Mean nearest-neighbour distance and surface energy of films with (10-10) faces that contain sulfur

Calculations with PET-OMat-S in UPET provided the mean nearest-neighbour distance and surface energy of the 18 films with (10-10) faces that contain sulfur in the table.

```
crystal         crystal structure    film  mean nearest-neighbour distance (Å)  surface energy (J/m²)
HgS(10-10)               wurtzite   7.2 Å                                2.508                    0.1
Al2S3(10-10)                 R-3c   5.2 Å                                2.206                    0.1
ZnHgS2(10-10)              P6_3mc   3.4 Å                                2.326                    0.2
CdS(10-10)               wurtzite  18.2 Å                                2.534                    0.3
KBiS2(10-10)                 R-3m   4.8 Å                                2.691                    0.3
Pb6SeS5(10-10)              P-3m1   3.6 Å                                2.667                    0.4
Zn2SeS(10-10)              P6_3mc   6.7 Å                                2.312                    0.4
CdZnS2(10-10)              P6_3mc  10.4 Å                                2.366                    0.4
NiS(10-10)              NiAs type   8.8 Å                                2.329                    0.4
LiTiS2(10-10)               P-3m1   8.8 Å                                2.418                    0.5
TiCrS2(10-10)               P-3m1  11.7 Å                                2.418                    0.6
Mg2SnS3(10-10)              P-3m1   9.8 Å                                2.498                    0.6
MgS(10-10)                 P6_3mc   3.5 Å                                2.294                    0.7
ZnS(10-10)                 P6_3mc   4.4 Å                                2.202                    0.7
NbS(10-10)              NiAs type  14.1 Å                                2.494                    0.8
Sr4Se3S(10-10)               R-3m   6.3 Å                                2.929                    0.8
LiNbS2(10-10)            P6_3/mmc   8.7 Å                                2.467                    1.3
Hf2S(10-10)              P6_3/mmc   5.9 Å                                2.549                    1.9
```

The largest mean nearest-neighbour distance in the table is found for Sr4Se3S(10-10), with 2.929 Å. The smallest mean nearest-neighbour distance is that of ZnS(10-10), with 2.202 Å. In this set of crystals, the surface energy does not follow the mean nearest-neighbour distance in any clear way. CdS(10-10) and Hf2S(10-10) have nearly the same mean nearest-neighbour distance (2.534 Å and 2.549 Å) but clearly different values of surface energy (0.3 J/m² and 1.9 J/m²).